## The Fermi velocity and density of states near the Fermi level of crystals of two elements

This table covers 11 crystals of two elements. Their Fermi velocity and density of states near the Fermi level were obtained from calculations with LDA (VWN) in FLEUR. The geometries used here come from an earlier relaxation with PBEsol. The mean atomic mass is given by the composition alone and requires no calculation of the crystal.

| crystal | structure | mean Fermi velocity (×10⁵ m/s) | mean atomic mass (u) | DOS within 0.2 eV of the Fermi level (states/eV per atom) |
|---|---|---|---|---|
| MnS | rock salt | 5.5 | 43.50 | 0.701 |
| Co2Pd | CdI2 type | 3.8 | 74.76 | 0.868 |
| FeNi | Pmmn | 2.5 | 57.27 | 1.008 |
| TbTe | rock salt | 0.4 | 143.26 | 7.674 |
| NiHg3 | Cu3Au type | 6.9 | 165.12 | 0.509 |
| LiPd | WC type | 7.5 | 56.68 | 0.322 |
| LuY | CsCl type | 2.6 | 131.94 | 2.164 |
| Al2Cu | antifluorite | 11.4 | 39.17 | 0.283 |
| SbTe | P6_3/mmc | 5.1 | 124.68 | 0.730 |
| Al2Ni | P-3m1 | 6.4 | 37.55 | 0.384 |
| ZnNi | CsCl type | 4.9 | 62.04 | 0.575 |

In most pairs of crystals, the one whose Fermi velocity is higher has the lower density of states near the Fermi level. MnS has a higher Fermi velocity than ZnNi (5.5 ×10⁵ m/s against 4.9 ×10⁵ m/s), yet its density of states near the Fermi level is higher, at 0.701 states/eV per atom against 0.575 states/eV per atom. TbTe shows the highest density of states near the Fermi level in the table (7.674 states/eV per atom), while Al2Cu shows the lowest density of states near the Fermi level (0.283 states/eV per atom).